## Crystals of three elements: minimum direct gaps

Listed are 12 crystals of three elements together with their minimum direct gaps. The numbers come from calculations with LDA+SOC, run in GPAW 26.7.0. Structures were relaxed with r2SCAN first, and the properties were then calculated on those fixed structures with a different method. The mean atomic mass in the table is taken from the formula, not from the calculations.

| crystal | structure | mean atomic mass (u) | minimum direct gap (eV) |
|---|---|---|---|
| KSnAs | P6_3mc | 78 | 0.3 |
| Cs2PtI6 | Fm-3m | 136 | 0.5 |
| KSnP | P6_3mc | 63 | 0.7 |
| InBN2 | P-4m2 | 38 | 0.8 |
| Mg4CBr4 | I4/mmm | 48 | 0.8 |
| Ga2AsP | Pmn2_1 | 61 | 0.9 |
| AgGaS2 | I-42d | 60 | 0.9 |
| ZnCd3S4 | P3m1 | 66 | 0.9 |
| Al3SbAs2 | Cm | 59 | 1.0 |
| Cs2PtBr6 | Fm-3m | 104 | 1.2 |
| Al2TeSe4 | I4/m | 71 | 1.6 |
| ZrHfO4 | R-3m | 56 | 3.5 |

The mean atomic mass does not appear to depend in any clear way on the minimum direct gap for these crystals. At 3.5 eV, ZrHfO4 tops the table in minimum direct gap, while KSnAs sits at the bottom with 0.3 eV.